For 15 crystals of space group P-62m, I calculated the density and volume per atom with PBE in VASP, and the results are in the table below. The mean atomic mass in the table is not a calculated result. It follows directly from the formula.

```
crystal   mean atomic mass (u)  density (g/cm³)  volume per atom (Å³)
Sc5Al                       42             3.05                 22.83
Al5Cu                       33             3.49                 15.72
HfC5                        40             6.88                  9.60
Bi3S5                       98             7.05                 23.19
In                         115             6.80                 28.03
B4N3                        12             1.83                 11.02
Zr2B3                       43             3.70                 19.30
Zn3O                        53             3.34                 26.38
CdPb3Te2                   165             7.11                 38.49
Al4B3Sb                     33             2.40                 22.66
B3N2                        12             2.27                  8.85
Bi2TeO3                     99             5.06                 32.49
Sr3Ti2O3                    51             3.64                 23.18
Al4B3P                      21             2.68                 13.28
LiPr3N2                     76             5.59                 22.67
```

On the whole, the density rises with the mean atomic mass in this table. Compare Zn3O with HfC5. The mean atomic mass of Zn3O is higher (53 u against 40 u), and still its density of 3.34 g/cm³ is lower than that of HfC5, which is 6.88 g/cm³. Volume per atom explains it: 26.38 Å³ for Zn3O against 9.60 Å³ for HfC5. Dividing the heavier mean mass of Zn3O by that larger volume still leaves it with the lower density. CdPb3Te2 has the highest density in the table, at 7.11 g/cm³, and B4N3 the lowest, at 1.83 g/cm³. Taking the 5 crystals that contain boron, the mean density is 2.58 g/cm³, against 5.20 g/cm³ for the rest.